**Point defects in crystals that contain molybdenum and their calculated defect formation energy, outward shift of the neighbours and maximum shift of a host atom**

The table lists the defect formation energy, outward shift of the neighbours and maximum shift of a host atom of 9 point defects in crystals that contain molybdenum, calculated with PBE+D3(BJ) in VASP.

| crystal | crystal structure | defect | defect formation energy (eV) | mean outward shift of neighbours (Å) | max. shift of a host atom (Å) |
|---|---|---|---|---|---|
| TaMo3S8 | Pmm2 | S-on-Mo antisite (site 2 of 3), cell of 24 atoms | 5.6 | 0.04 | 0.066 |
| NbWMo2S8 | P3m1 | W-on-Mo antisite (site 1 of 2), cell of 36 atoms | 0.2 | 0.00 | 0.007 |
| ZrMoS4 | P-6m2 | S vacancy (next to 3 Zr), cell of 23 atoms | 2.6 | 0.16 | 0.350 |
| MoS2 | P6_3/mmc | S-on-Mo antisite, cell of 24 atoms | 2.9 | 0.02 | 0.053 |
| TaMoSe2S2 | P3m1 | Se vacancy (next to 3 Ta), cell of 23 atoms | 2.5 | 0.15 | 0.331 |
| Mo4SeS7 | Pm | S vacancy (site 3 of 7), cell of 23 atoms | 3.4 | −0.03 | 0.058 |
| TiMoSe2S2 | P3m1 | Mo vacancy (next to 3 S and 3 Se), cell of 35 atoms | 5.7 | 0.03 | 0.167 |
| WMo3Se4S4 | P3m1 | Se vacancy (site 1 of 4), cell of 35 atoms | 2.8 | −0.03 | 0.033 |
| Nb3MoSe4S4 | Pm | Se vacancy (site 1 of 4), cell of 23 atoms | 2.8 | 0.06 | 0.278 |

A larger outward shift of the neighbours generally goes with a larger maximum shift of a host atom in this set. Comparing the W-on-Mo antisite in NbWMo2S8 with the S vacancy in Mo4SeS7 gives a counterexample. The outward shift of the neighbours of the W-on-Mo antisite in NbWMo2S8 (0.00 Å) exceeds that of the S vacancy in Mo4SeS7 (−0.03 Å), while the maximum shift of a host atom of the W-on-Mo antisite in NbWMo2S8 (0.007 Å) is smaller than that of the S vacancy in Mo4SeS7 (0.058 Å). With 0.350 Å, the S vacancy in ZrMoS4 shows the largest maximum shift of a host atom of the crystals listed, whereas the W-on-Mo antisite in NbWMo2S8 shows the smallest maximum shift of a host atom, 0.007 Å. The defects are neutral, and their energies refer to atoms exchanged with the pure elements.